For 16 crystals that contain sulfur, the band gaps were calculated with HSE06 using VASP 6.6.1. The results are given below. Prior to these calculations, the structures were relaxed with r2SCAN+rVV10. No calculation is involved in the mean atomic mass, which is determined by the formula.

```
crystal       structure  mean atomic mass (u)  band gap (eV)
WMo2Te2Se2S2       P3m1                 94.78          0.000
Ga2Ge2S5          P-3m1                 49.45          0.000
Al2Ge2S5          P-3m1                 39.95          0.000
WSnTeS3          P2_1/m                 87.72          0.000
SnS                Cmcm                 75.38          0.573
Ga3AsSeS2            Cm                 61.03          0.590
Sc2TeS2             R3m                 56.33          0.683
TiSn2Se4S2        P-3m1                 73.92          0.860
Sn8Te3Se4S           Pm                105.03          0.923
Mo2Te3S              Cm                101.13          1.238
GeSn2Se3S3           Cm                 71.46          1.257
Sn4SeS3              P1                 81.25          1.282
GeSnS4            P-3m1                 53.26          1.474
Al2Si2TeS          P2/m                 44.97          1.647
TiPt2S6           P-31m                 70.04          1.663
CrSBr              Pmmn                 54.65          1.734
```

No consistent relation between the mean atomic mass and the band gap is apparent here.